For 10 crystals that contain magnesium, mean nearest-neighbour distance, density and band gap were calculated with mBEEF, using VASP. The results are tabulated below. Unlike the other columns, mean atomic mass is fixed by the formula.

| crystal | structure | mean nearest-neighbour distance (Å) | density (g/cm³) | band gap (eV) | mean atomic mass (u) |
|---|---|---|---|---|---|
| MgSc2HfO6 | R3 | 2.05 | 5.5 | 5.15 | 38.9 |
| MgFe3O4 | Pm-3m | 2.13 | 5.5 | 0.00 | 32.0 |
| Mg2Cd3Se5 | I-4m2 | 2.61 | 4.6 | 2.02 | 78.1 |
| MgZnSi2Sb2As2 | C2 | 2.48 | 4.4 | 0.91 | 67.4 |
| MgZnSe2 | P-4m2 | 2.51 | 4.2 | 2.66 | 61.9 |
| MgSiSbAs | I2_12_12_1 | 2.50 | 3.9 | 1.28 | 62.3 |
| MgTe | P4_2/mnm | 2.78 | 3.6 | 3.40 | 76.0 |
| MgSe | P4_2/mnm | 2.55 | 3.1 | 3.77 | 51.6 |
| Mg2Sc6N | Fm-3m | 2.45 | 2.9 | 0.00 | 36.9 |
| MgS | P4_2/mnm | 2.43 | 2.0 | 4.61 | 28.2 |

Band gap and density show no clear relation in this table. Replacing one element by the next heavier one in its group lowers band gap each time: MgS 4.61 eV, MgSe 3.77 eV, MgTe 3.40 eV.

Some of these crystals exist only on paper. The calculations do not show which of them can be made.